The table lists the distance to the site's neighbours, change in volume per atom and maximum gap near the Fermi level of 17 point defects in crystals that contain tellurium, calculated with r2SCAN in VASP 6.6.1.

```
crystal	crystal structure	defect	mean distance to neighbours (Å)	change in volume (%)	max. gap near the Fermi level (eV)
Pb2TeS	R-3m	25% As	3.067	-3.456	0.5
VAg3Te4	P-43m	Pt-doped, cell of 32 atoms	2.598	-1.673	0.4
Cd2TeSe	Pmn2_1	12.5% I	3.077	1.633	0.9
CdTe	zinc blende	Ge-doped, cell of 32 atoms	2.898	0.636	0.9
MgTe	wurtzite	Mo-doped, cell of 48 atoms	2.810	-0.035	1.1
Zn2TeSe	R3m	In-doped, cell of 28 atoms	2.756	3.064	1.0
AlCdBiTe	R3m	Br-doped, cell of 28 atoms	2.938	1.225	0.3
BeTeO4	I-4	In-doped, cell of 30 atoms	2.056	8.392	3.0
In3AgP2Te2	P-4m2	25% Ge	2.602	1.075	0.4
Cd4TeSe3	Pmm2	6.25% Al	2.441	-0.579	0.8
CrIn2TeO8	Cmmm	Br-doped, cell of 24 atoms	2.321	5.349	0.8
CdPb4Te5	I4/m	I-doped, cell of 40 atoms	3.397	0.693	0.3
ZnCdTe2	R3m	In-doped, cell of 28 atoms	2.953	2.744	0.8
Cd6Te2Se3S	P3m1	P-doped, cell of 36 atoms	2.496	-2.114	0.4
Zn3CdTeS3	P3m1	Cl-doped, cell of 32 atoms	2.704	0.324	1.2
HgZnTe2	R3m	Au-doped, cell of 28 atoms	2.731	-0.036	0.3
BaTe2	I4/mcm	12.5% Cs	3.772	2.048	0.8
```

The distance to the site's neighbours is largest for BaTe2 with 12.5% Cs and smallest for In-doped BeTeO4. The maximum gap near the Fermi level does not follow the distance to the site's neighbours in any clear way here.